# Computed minimum direct gaps for crystals that contain oxygen

This memo covers 12 crystals that contain oxygen. Their minimum direct gaps come from PBE0@PBE calculations run in GPAW and are given in the table that follows. Structural relaxation was done separately, with LDA, ahead of the calculations reported here. Unlike the other columns, the mean atomic mass needs no calculation, since the formula alone determines it.

| crystal | structure | minimum direct gap (eV) | mean atomic mass (u) |
|---|---|---|---|
| BaHf2PbO6 | P4/mmm | 5.7 | 80 |
| HfO2 | P4_2/nmc | 7.4 | 70 |
| BaSn2PbO6 | P4/mmm | 4.7 | 68 |
| Ba3ZrHf2O9 | P4/mmm | 6.1 | 67 |
| CdSnO3 | R-3 | 3.6 | 56 |
| LuNbO4 | P-4m2 | 5.3 | 55 |
| Sr2MgWO6 | I4/m | 5.6 | 48 |
| MgSn2O4 | Imma | 3.0 | 47 |
| YNbO4 | P-4m2 | 4.9 | 41 |
| ZnO | P4_2/mnm | 3.4 | 41 |
| NaNbO3 | Pna2_1 | 5.4 | 33 |
| Si2SnO6 | C2 | 6.4 | 30 |

No clear trend links mean atomic mass to minimum direct gap in this set of crystals. The largest minimum direct gap in the table belongs to HfO2, and the smallest minimum direct gap belongs to MgSn2O4. Averaged over the 3 crystals that contain hafnium, the minimum direct gap is 6.4 eV, compared with 4.7 eV for the remaining crystals.